# Table of Fermi velocities for crystals of space group P3m1

For 14 crystals of space group P3m1, the Fermi velocities were calculated with r2SCAN+rVV10 using VASP 6.6.1, and the results are given below. The crystal structures used here had been relaxed beforehand with rev-vdW-DF2. No calculation is required for the mean atomic mass, which is fixed by the formula.

```
crystal	mean atomic mass (u)	mean Fermi velocity (×10⁵ m/s)
GaInBiN	101.9	10.3
SiGe2C	46.3	6.8
HfPbAsN	118.7	8.3
TiTeSe	84.8	3.7
ZrPbAsN	96.8	7.6
HgBiS2	118.4	4.5
TiSeS	53.0	3.4
TiPbSeC	86.5	6.2
GePbTeC	104.9	13.1
PdTeSe	104.3	5.9
WTeSe	130.1	3.5
MoTeSe	100.8	3.0
ZrTeSe	99.3	3.7
WSeS	98.3	4.0
```

Within this set of crystals, the Fermi velocity cannot be inferred from the mean atomic mass, since no clear connection between the two is present. Of all entries, GePbTeC has the highest Fermi velocity, at 13.1 ×10⁵ m/s, and MoTeSe the lowest, at 3.0 ×10⁵ m/s. Although the mean atomic mass is almost equal for GaInBiN and MoTeSe, at 101.9 u and 100.8 u, the Fermi velocity differs markedly: 10.3 ×10⁵ m/s for GaInBiN against 3.0 ×10⁵ m/s for MoTeSe.